Computed substitution energy and maximum gap near the Fermi level across tin-doped crystals

Using Quantum ESPRESSO with LDA, we obtained the substitution energy and maximum gap near the Fermi level of 8 tin-doped crystals, listed below.

| crystal | crystal structure | defect | substitution energy (eV) | max. gap near the Fermi level (eV) |
|---|---|---|---|---|
| In5BN6 | P31m | Sn-doped, cell of 36 atoms | 0.643 | 0.25 |
| AlGa5AsP5 | Pm | Sn-doped, cell of 24 atoms | 1.645 | 1.04 |
| BaZrO3 | cubic perovskite | Sn-doped, cell of 40 atoms | 5.220 | 3.32 |
| BaTiO3 | cubic perovskite | Sn-doped, cell of 40 atoms | 4.688 | 1.89 |
| AlGaInAs3 | Cm | Sn-doped, cell of 36 atoms | 1.204 | 0.37 |
| GaInO3 | P6_3/mmc | Sn-doped, cell of 30 atoms | 0.904 | 1.54 |
| ScGaIn4N6 | P3m1 | Sn-doped, cell of 36 atoms | 0.318 | 0.20 |
| Mg2ZnO3 | P-3m1 | Sn-doped, +1.2% biaxial strain in the (0001) plane, cell of 24 atoms | 6.165 | 1.20 |

As a general tendency, the maximum gap near the Fermi level is larger in crystals whose substitution energy is higher. The trend does not hold for Sn-doped AlGa5AsP5 and Sn-doped GaInO3. Although Sn-doped AlGa5AsP5 has the higher substitution energy (1.645 eV versus 0.904 eV), its maximum gap near the Fermi level of 1.04 eV is smaller than the 1.54 eV of Sn-doped GaInO3.

Another counterexample comes from Sn-doped Mg2ZnO3 and Sn-doped BaTiO3. Although Sn-doped Mg2ZnO3 shows the higher substitution energy of the two, at 6.165 eV against 4.688 eV, its maximum gap near the Fermi level is smaller, with 1.20 eV for Sn-doped Mg2ZnO3 and 1.89 eV for Sn-doped BaTiO3. For the 4 crystals that contain oxygen, the maximum gap near the Fermi level averages 1.99 eV. The other crystals average 0.47 eV. The defects carry no charge, and their energies are taken relative to the pure elements as the source and sink of atoms.